Computed ionisation energy and band gap of selected sheets that contain antimony

I calculated the ionisation energy and band gap for 13 sheets that contain antimony with PBE0@PBE, using GPAW 26.7.0, and list the results below. The geometries come from a prior relaxation with PBE+D3(BJ).

| crystal | form | ionisation energy (eV) | band gap (eV) |
|---|---|---|---|
| Sb2Se3 | turned 180°, Se over a deeper Se | 5.4 | 0.941 |
| SbAsTe2S | 3 layers | 5.0 | 1.187 |
| Bi5SbTe9 | 2 layers | 5.3 | 1.320 |
| Sb2Te3 | 2 layers | 5.1 | 1.428 |
| BiSbTeSe2 | parallel, Se over Te | 5.7 | 1.462 |
| BiSb3Te4Se2 | single layer | 5.5 | 1.602 |
| BiSbTe2S | single layer | 5.6 | 1.772 |
| Bi3SbTe6 | single layer | 5.8 | 1.958 |
| CdSbSe3 | single layer | 6.6 | 2.298 |
| Sb2S3 | 2 layers | 6.0 | 2.419 |
| AgSbBr4 | 2 layers | 7.4 | 3.393 |
| BiSbI6 | single layer | 7.0 | 3.606 |
| BiSbBr6 | 2 layers | 7.6 | 3.916 |

Of all entries, BiSbBr6 shows the largest band gap (3.916 eV) and Sb2Se3 the smallest (0.941 eV). Crystals with a larger band gap mostly have a higher ionisation energy as well. The tendency does not hold for Sb2Te3 and Sb2Se3. Although Sb2Te3 has the larger band gap, 1.428 eV compared with 0.941 eV, its ionisation energy of 5.1 eV is lower than the 5.4 eV of Sb2Se3. Averaged over the 7 crystals that contain tellurium, the band gap is 1.533 eV. For the rest it is 2.762 eV.